## Outward shift of the neighbours, density of states near the Fermi level and maximum shift of a host atom of point defects in crystals that contain tantalum

Calculated outward shift of the neighbours, density of states near the Fermi level and maximum shift of a host atom of 9 point defects in crystals that contain tantalum. Method PBEsol, program unnamed.

| crystal | crystal structure | defect | mean outward shift of neighbours (Å) | DOS within 0.4 eV of the Fermi level (states/eV per atom) | max. shift of a host atom (Å) |
|---|---|---|---|---|---|
| HfTa2Nb3N6 | Amm2 | N vacancy (next to 3 Nb and 3 Ta), cell of 23 atoms | 0.001 | 0.324 | 0.05 |
| ZrTaC2 | R-3m | Zr vacancy, cell of 27 atoms | 0.053 | 0.228 | 0.08 |
| ZrTaCu | I4mm | Ta-on-Zr antisite, cell of 27 atoms | -0.031 | 0.892 | 0.08 |
| Ta6NbCu2Ru5 | Pm | Ru-on-Cu antisite (13-fold site), cell of 28 atoms | 0.007 | 0.640 | 0.08 |
| Ta6AlSiC4 | P-6m2 | Ta vacancy (site 3 of 3), cell of 47 atoms | 0.029 | 0.317 | 0.09 |
| TaNbCo6 | P-6m2 | Co vacancy (site 2 of 2), cell of 23 atoms | -0.012 | 1.173 | 0.09 |
| Ta3Nb | Fm-3m | Ta vacancy (next to 8 Ta), cell of 31 atoms | -0.133 | 1.222 | 0.13 |
| Ta4N5 | I4/m | Ta vacancy, cell of 35 atoms | 0.042 | 0.190 | 0.20 |
| Ba3TiTa2O9 | P-3m1 | Ta vacancy, cell of 44 atoms | 0.222 | 0.139 | 0.25 |

Outward shift of the neighbours ranges from -0.133 Å for the Ta vacancy in Ta3Nb to 0.222 Å for the Ta vacancy in Ba3TiTa2O9. On the whole, the larger the outward shift of the neighbours, the lower the density of states near the Fermi level.

An exception is the Zr vacancy in ZrTaC2: its outward shift of the neighbours is larger than that of the Ta vacancy in Ta4N5 (0.053 Å against 0.042 Å), yet its density of states near the Fermi level is higher (0.228 states/eV per atom against 0.190 states/eV per atom). Mean outward shift of the neighbours: -0.034 Å for the 4 crystals that contain niobium, 0.063 Å for the rest.